### Calculated minimum direct gap, mean nearest-neighbour distance and density of crystals of space group R3m

For 9 crystals of space group R3m, the minimum direct gap, mean nearest-neighbour distance and density were calculated with WC in GPAW. The values are collected in the following table. The column with the mean atomic mass is derived from the formula and not from any calculation.

\begin{tabular}{lrrrr}
\hline
crystal & minimum direct gap (eV) & mean nearest-neighbour distance (Å) & mean atomic mass (u) & density (g/cm³) \\
\hline
ZnCdSe2 & 0.60 & 2.488 & 84 & 5.553 \\
GaAlAs2 & 0.78 & 2.461 & 62 & 4.453 \\
AlAgS2 & 1.70 & 2.398 & 50 & 4.569 \\
Be3CdSe3S & 2.53 & 2.239 & 51 & 4.508 \\
ZrSiC2 & 0.98 & 1.971 & 36 & 4.526 \\
MgZnO2 & 1.61 & 1.969 & 30 & 4.266 \\
InBN2 & 0.84 & 1.699 & 38 & 6.136 \\
ScBN2 & 2.57 & 1.697 & 21 & 3.555 \\
NaCNO & 4.71 & 1.511 & 16 & 1.873 \\
\hline
\end{tabular}

The mean atomic mass and the minimum direct gap tend to move in opposite directions: where the mean atomic mass is higher, the minimum direct gap is mostly smaller. Be3CdSe3S and ZrSiC2 run against this tendency. Be3CdSe3S has the higher mean atomic mass of the two (51 u and 36 u), while its minimum direct gap is larger (2.53 eV and 0.98 eV). Averaged over the 3 crystals that contain nitrogen, the minimum direct gap is 2.71 eV. For the remaining crystals the mean is 1.37 eV.